Here we look at 7 crystals that contain nickel. For each one, the elastic constant C11, longitudinal speed of sound and transverse speed of sound were computed with PET-OMat-S, using UPET, and the results are collected in the table.

\begin{tabular}{lrrr}
\hline
crystal & C11 (GPa) & longitudinal speed of sound (km/s) & transverse speed of sound (km/s) \\
\hline
NiAgRh2 (I4/mmm) & 225 & 4.8 & 2.37 \\
Al2Ni2PtRu (P4mm) & 261 & 5.2 & 2.55 \\
Ni6SiGe2 (P-6) & 285 & 5.6 & 2.78 \\
NbIn2Ni9 (P4/mmm) & 243 & 5.4 & 2.89 \\
Zn2Ni6C (Fm-3m) & 259 & 5.8 & 3.01 \\
Co4Ni3W (P-4m2) & 288 & 5.6 & 3.04 \\
Zn2NiO3 (P-3m1) & 275 & 6.3 & 3.17 \\
\hline
\end{tabular}

Sort the rows by transverse speed of sound and the longitudinal speed of sound mostly climbs along with it, so a higher transverse speed of sound usually means a higher longitudinal speed of sound. The trend breaks for NbIn2Ni9 and Ni6SiGe2: NbIn2Ni9 has a higher transverse speed of sound (2.89 km/s, against 2.78 km/s for Ni6SiGe2), but the longitudinal speed of sound of NbIn2Ni9 is lower, at 5.4 km/s against 5.6 km/s. Start by finding the ends of the range. Zn2NiO3 has the highest longitudinal speed of sound in the table, 6.3 km/s, and NiAgRh2 has the lowest longitudinal speed of sound, 4.8 km/s.